**Computed elastic constant C13 and elastic constant C44 for crystals of space group P-6m2 that contain carbon**

Using PBEsol as implemented in the unnamed code, we computed the elastic constant C13 and elastic constant C44 of 8 crystals of space group P-6m2 that contain carbon. The table below summarizes these values. Unlike the other columns, the mean atomic mass comes from the formula rather than from the calculations.

| crystal | mean atomic mass (u) | C13 (GPa) | C44 (GPa) |
|---|---|---|---|
| KIn2TlC2 | 82.9 | 15.1 | 18 |
| NaIn2TlC2 | 80.2 | 17.7 | 13 |
| LiIn2TlC2 | 77.5 | 23.5 | 12 |
| VWC2 | 64.7 | 169.8 | 190 |
| NbMo2CN2 | 54.1 | 186.2 | 225 |
| CrMo3C2N2 | 49.0 | 202.7 | 256 |
| TiMo2CN2 | 46.6 | 147.3 | 233 |
| NbVC2 | 42.0 | 154.3 | 56 |

There is a broad tendency for the elastic constant C13 to be higher in crystals whose elastic constant C44 is higher. An exception is KIn2TlC2: its elastic constant C44 is higher than that of LiIn2TlC2 (18 GPa against 12 GPa), yet its elastic constant C13 is lower (15.1 GPa against 23.5 GPa). Of all the entries, CrMo3C2N2 reaches the highest elastic constant C44, 256 GPa, whereas LiIn2TlC2 shows the lowest, 12 GPa.